For this table we took 13 crystals with the spinel structure and ran MACE-MPA-0 calculations in MACE to get their density and volume per atom. We did not compute the mean atomic mass. We just read it off the chemical formula.

```json
[
  {"crystal": "CaY2Se4", "density (g/cm³)": 4.033, "volume per atom (Å³)": 31.394, "mean atomic mass (u)": 76.3},
  {"crystal": "La2CdS4", "density (g/cm³)": 4.203, "volume per atom (Å³)": 29.263, "mean atomic mass (u)": 74.1},
  {"crystal": "ZnCo2Se4", "density (g/cm³)": 6.202, "volume per atom (Å³)": 19.091, "mean atomic mass (u)": 71.3},
  {"crystal": "Y2CdS4", "density (g/cm³)": 3.817, "volume per atom (Å³)": 26.004, "mean atomic mass (u)": 59.8},
  {"crystal": "Sc2CdS4", "density (g/cm³)": 3.434, "volume per atom (Å³)": 22.834, "mean atomic mass (u)": 47.2},
  {"crystal": "FeNi2S4", "density (g/cm³)": 4.864, "volume per atom (Å³)": 14.701, "mean atomic mass (u)": 43.1},
  {"crystal": "Sc2FeS4", "density (g/cm³)": 3.132, "volume per atom (Å³)": 20.756, "mean atomic mass (u)": 39.1},
  {"crystal": "TiNi2O4", "density (g/cm³)": 5.076, "volume per atom (Å³)": 10.714, "mean atomic mass (u)": 32.7},
  {"crystal": "MgCu2O4", "density (g/cm³)": 4.788, "volume per atom (Å³)": 10.672, "mean atomic mass (u)": 30.8},
  {"crystal": "Al2GeO4", "density (g/cm³)": 4.036, "volume per atom (Å³)": 11.203, "mean atomic mass (u)": 27.2},
  {"crystal": "MgTi2O4", "density (g/cm³)": 3.935, "volume per atom (Å³)": 11.093, "mean atomic mass (u)": 26.3},
  {"crystal": "ZnAl2O4", "density (g/cm³)": 4.452, "volume per atom (Å³)": 9.768, "mean atomic mass (u)": 26.2},
  {"crystal": "LiTi2O4", "density (g/cm³)": 3.679, "volume per atom (Å³)": 10.748, "mean atomic mass (u)": 23.8}
]
```

Looking down the volume per atom column, CaY2Se4 came out on top with 31.394 Å³, while ZnAl2O4 was at the other end with 9.768 Å³. There was a rough trend: a larger volume per atom tended to come with a higher mean atomic mass. Sc2CdS4 and ZnCo2Se4 were among the cases that broke the trend. With 22.834 Å³, Sc2CdS4 had a volume per atom that was larger than the 19.091 Å³ of ZnCo2Se4, and still its mean atomic mass of 47.2 u was lower than the 71.3 u of ZnCo2Se4. We grouped together the 6 crystals that contain oxygen. Their volume per atom averaged 10.700 Å³, while the other crystals averaged 23.435 Å³. Down the group, Sc2CdS4 22.834 Å³, Y2CdS4 26.004 Å³, La2CdS4 29.263 Å³, each step gave a greater value of volume per atom than the one before.